We ran PBE calculations in CP2K for 16 films that contain chlorine, and the table shows the resulting ionisation energy and band gap.

| crystal | crystal structure | film | ionisation energy (eV) | band gap (eV) |
|---|---|---|---|---|
| Cd4BiPCl2(11-20) | – | 9 Å, Bi at the surface | 4.709 | 0.55 |
| Cd4SbPCl2(11-20) | – | 9 Å, Sb at the surface | 4.988 | 0.63 |
| Cd2PCl(11-20) | – | 9 Å, P at the surface | 5.302 | 0.81 |
| Mg2PCl(11-20) | P3m1 | 9.9 Å | 5.396 | 1.46 |
| K2BrCl(11-20) | R-3m | 6.9 Å | 5.463 | 3.71 |
| CuAgCl2(11-20) | P3m1 | 5.9 Å | 5.509 | 1.45 |
| KCl(110) | CsCl type | 16.3 Å | 5.549 | 4.24 |
| K2NaCl3(11-20) | P-3m1 | 6.5 Å | 5.649 | 4.00 |
| LiAgCl2(110) | – | 7 Å, Ag at the surface | 6.008 | 1.99 |
| BiSeCl(001) | Pnma | 15.6 Å | 6.122 | 1.63 |
| Cs2TeCl6(111) | Fm-3m | 12.5 Å | 6.292 | 2.70 |
| Sr2Cl3F(010) | – | 13 Å, F at the surface | 6.488 | 5.01 |
| Ca2ClF3(010) | – | 8 Å, Cl at the surface | 6.795 | 3.35 |
| Mg2Zn2ClF7(100) | – | 13 Å, Cl at the surface | 6.955 | 1.45 |
| Sr2BrCl3(010) | – | 13 Å, Br at the surface | 7.277 | 4.43 |
| SrCl2(010) | – | 13 Å, Cl at the surface | 7.713 | 5.00 |

The band gap spans from 0.55 eV for Cd4BiPCl2(11-20) up to 5.01 eV for Sr2Cl3F(010). Looking at band gap and ionisation energy side by side, most crystals with a larger band gap also show a higher ionisation energy.

The trend does not hold for KCl(110) and Mg2Zn2ClF7(100). KCl(110) has a larger band gap than Mg2Zn2ClF7(100) (4.24 eV and 1.45 eV). Its ionisation energy of 5.549 eV is still lower than the 6.955 eV of Mg2Zn2ClF7(100). A further case is K2BrCl(11-20) compared with BiSeCl(001). Here K2BrCl(11-20) has the larger band gap, 3.71 eV against 1.63 eV, and still its ionisation energy (5.463 eV) is lower than that of BiSeCl(001) (6.122 eV).